**Crystals that contain cobalt: shear modulus and transverse speed of sound**

This table holds calculated shear modulus and transverse speed of sound for 9 crystals that contain cobalt. The method was PBE, run in the unnamed plane-wave code.

\begin{tabular}{lrrr}
\hline
crystal & structure & shear modulus (GPa) & transverse speed of sound (km/s) \\
\hline
Al2CoRu & Heusler & 112 & 4.0 \\
AlGa3Co4 & Im-3m & 77 & 3.0 \\
Al3GaCo4 & Im-3m & 101 & 3.8 \\
Ti4Co4Sb3As & P-43m & 78 & 3.3 \\
MnFeCo6 & Fm-3m & 79 & 3.0 \\
Co3IrSi4 & R3 & 96 & 3.3 \\
FeCo3 & Cu3Au type & 86 & 3.2 \\
MnCo & CsCl type & 106 & 3.6 \\
MgCo2O3 & P3m1 & 27 & 2.5 \\
\hline
\end{tabular}

On the whole, a crystal with a higher shear modulus also has a higher transverse speed of sound. This is a tendency, not a law. FeCo3 and Ti4Co4Sb3As break the pattern. With 86 GPa against 78 GPa, FeCo3 has the higher shear modulus. Its transverse speed of sound of 3.2 km/s is lower than the 3.3 km/s of Ti4Co4Sb3As. Al2CoRu has the highest shear modulus in the table, at 112 GPa. MgCo2O3 has the lowest shear modulus, at 27 GPa.